## Computed substitution energy, change in volume per atom and distance to the site's neighbours across hafnium-doped crystals

The table lists the substitution energy, change in volume per atom and distance to the site's neighbours of 11 hafnium-doped crystals, calculated with PBE in GPAW 26.7.0.

| crystal | crystal structure | defect | substitution energy (eV) | change in volume (%) | mean distance to neighbours (Å) |
|---|---|---|---|---|---|
| La2Bi | I4/mmm | Hf-doped, cell of 30 atoms | 2.196 | −2.264 | 3.2307 |
| CaPt2 | cubic Laves | Hf-doped, cell of 24 atoms | 0.998 | −1.088 | 3.1797 |
| CaBe2Ge2 | P4/nmm | Hf-doped, cell of 40 atoms | 1.495 | −1.476 | 3.0747 |
| Ti | fcc | Hf-doped, cell of 27 atoms | 0.214 | 1.145 | 2.9508 |
| WSiGe | I4mm | Hf-doped, cell of 27 atoms | −0.523 | 1.798 | 2.7370 |
| TiCo6W | P4/mmm | Hf-doped, cell of 32 atoms | 0.312 | 1.338 | 2.6025 |
| Li2TaNbS6 | Pmc2_1 | Hf-doped, cell of 40 atoms | −0.488 | 0.113 | 2.5419 |
| TaB2 | P6/mmm | Hf-doped, +0.75% biaxial strain in the (0001) plane, cell of 24 atoms | −1.104 | 0.567 | 2.4640 |
| Zr2BC | R-3m | Hf-doped, cell of 28 atoms | −0.034 | −0.219 | 2.3876 |
| Ta5NbC6 | P2/m | Hf-doped, cell of 24 atoms | −0.795 | 0.887 | 2.2756 |
| Zr2HCl | P-4m2 | Hf-doped, cell of 32 atoms | 0.335 | −0.090 | 1.9832 |

Crystals with a higher substitution energy mostly have a smaller change in volume per atom. The tendency fails for Hf-doped TiCo6W and Hf-doped Li2TaNbS6. Although Hf-doped TiCo6W has the higher substitution energy, 0.312 eV against −0.488 eV, its change in volume per atom of 1.338 % is larger than the 0.113 % of Hf-doped Li2TaNbS6.

Hf-doped Ti is a further exception. Its substitution energy is higher than that of Hf-doped TaB2 (0.214 eV against −1.104 eV), yet its change in volume per atom is larger than that of Hf-doped TaB2 (1.145 % against 0.567 %). The highest substitution energy in the table belongs to Hf-doped La2Bi, at 2.196 eV, and the lowest to Hf-doped TaB2, at −1.104 eV. A mean substitution energy of −0.796 eV holds for the 3 crystals that contain tantalum. The remaining ones average 0.624 eV.

The energies describe neutral defects, with atoms exchanged with the pure elements.